Young's modulus, elastic constant C44 and elastic constant C11 of crystals that contain barium

Calculated values of the Young's modulus, elastic constant C44 and elastic constant C11 for 7 crystals that contain barium are summarized below. The calculations used PBEsol as implemented in SIESTA.

| crystal | structure | Young's modulus (GPa) | C44 (GPa) | C11 (GPa) |
|---|---|---|---|---|
| BaSrBiCl | P4/mmm | 42.50 | 8.38 | 53 |
| BaSrSbCl | P4/mmm | 45.63 | 9.18 | 57 |
| BaSrAsCl | P4/mmm | 54.24 | 11.73 | 66 |
| BaSrF4 | R-3m | 79.07 | 32.82 | 108 |
| BaO | rock salt | 103.96 | 36.77 | 141 |
| Ba2ZrHfO6 | P4/mmm | 257.77 | 91.52 | 334 |
| BaNbO3 | cubic perovskite | 257.49 | 85.39 | 361 |

The values of the elastic constant C11 span a range between BaSrBiCl, at 53 GPa, and BaNbO3, at 361 GPa. The elastic constant C44 and the elastic constant C11 broadly rise together: a higher elastic constant C44 usually goes with a higher elastic constant C11.

Compared with BaNbO3, Ba2ZrHfO6 has a higher elastic constant C44 (91.52 GPa versus 85.39 GPa) but an elastic constant C11 that is lower (334 GPa versus 361 GPa), contrary to the general tendency. For BaSrAsCl 66 GPa, BaSrSbCl 57 GPa, BaSrBiCl 53 GPa, which varies one element down a group of the periodic table, each step lowers the elastic constant C11.